**Crystals of space group Pna2_1 that contain nitrogen: lattice parameter b, volume per atom and lattice parameter c**

We calculate the lattice parameter b, volume per atom and lattice parameter c of 6 crystals of space group Pna2_1 that contain nitrogen. We use MACE-MPA-0+D3(BJ) and run the calculations in MACE. The table below shows the results. The formula fixes the mean atomic mass. The calculations do not produce it.

| crystal | b (Å) | volume per atom (Å³) | c (Å) | mean atomic mass (u) |
|---|---|---|---|---|
| ScAlN2 | 6.75 | 11.98 | 4.925 | 24.99 |
| ZnGeN2 | 6.47 | 11.60 | 5.224 | 41.51 |
| MgSiN2 | 6.44 | 10.58 | 4.973 | 20.10 |
| ZnSiN2 | 6.30 | 10.39 | 5.039 | 30.37 |
| MgGeN2 | 6.60 | 11.93 | 5.205 | 31.24 |
| Zn2NCl | 7.29 | 16.83 | 5.965 | 45.05 |

Zn2NCl has the largest volume per atom in the table, at 16.83 Å³. ZnSiN2 has the smallest, at 10.39 Å³. Rank the crystals by volume per atom. The ranking by lattice parameter b is exactly the same.